### Results for crystals that contain titanium: elastic constant C11 and longitudinal speed of sound

We calculated elastic constant C11 and longitudinal speed of sound for 9 crystals that contain titanium with PBE in GPAW 26.7.0, and the results are collected in the table below. Keep in mind that the mean atomic mass is taken from the formula rather than calculated.

```
crystal                C11 (GPa)  mean atomic mass (u)  longitudinal speed of sound (km/s)
K2TiF6 (P-3m1)             52.09                  26.7                                3.93
LaTiBiO6 (P312)           211.27                  54.6                                5.40
TiNbRu2 (Heusler)         292.56                  85.7                                5.80
TiAs (NiAs type)          164.79                  61.4                                5.94
TiFeP (half-Heusler)      232.00                  44.9                                6.75
CaMgTi2P4 (P4/mmm)        194.93                  35.5                                6.95
TiNiSi (half-Heusler)     267.19                  44.9                                7.42
TiTaC2 (P4/mmm)           570.57                  63.2                                7.73
MgTiO3 (R3c)              299.22                  24.0                                8.26
```

- In most cases a higher elastic constant C11 goes along with a higher longitudinal speed of sound.
- The trend breaks for TiNbRu2 and CaMgTi2P4. With 292.56 GPa against 194.93 GPa, the elastic constant C11 of TiNbRu2 is higher, while its longitudinal speed of sound of 5.80 km/s is lower than the 6.95 km/s of CaMgTi2P4.
- Of all the crystals listed, TiTaC2 has the highest elastic constant C11 (570.57 GPa) and K2TiF6 the lowest (52.09 GPa).